## A table of crystals that contain scandium with their elastic constant C11, density and transverse speed of sound

We calculated the elastic constant C11, density and transverse speed of sound of 7 crystals that contain scandium with PET-MAD-S 1.6 in UPET, and the table collects the results.

| crystal | C11 (GPa) | density (g/cm³) | transverse speed of sound (km/s) |
|---|---|---|---|
| ScAl3C3 (P6_3/mmc) | 340 | 3.3 | 6.4 |
| ScN (rock salt) | 426 | 4.4 | 6.3 |
| Sc3AlIn2N6 (P3m1) | 227 | 4.7 | 3.4 |
| Sc3ZrN4 (Pm-3m) | 455 | 5.1 | 5.8 |
| Sc2CuAg (P4mm) | 102 | 5.7 | 2.4 |
| Y3Sc2InN6 (P3m1) | 326 | 5.8 | 4.4 |
| ScCd (CsCl type) | 88 | 5.9 | 2.4 |

Of all entries, ScCd has the highest density (5.9 g/cm³) and ScAl3C3 has the lowest (3.3 g/cm³). A higher transverse speed of sound tends to go with a lower density in this table. For Sc3ZrN4 and Sc3AlIn2N6, the transverse speed of sound is 5.8 km/s and 3.4 km/s, and the density is 5.1 g/cm³ and 4.7 g/cm³. Here the crystal with the higher transverse speed of sound has the higher density, against the tendency.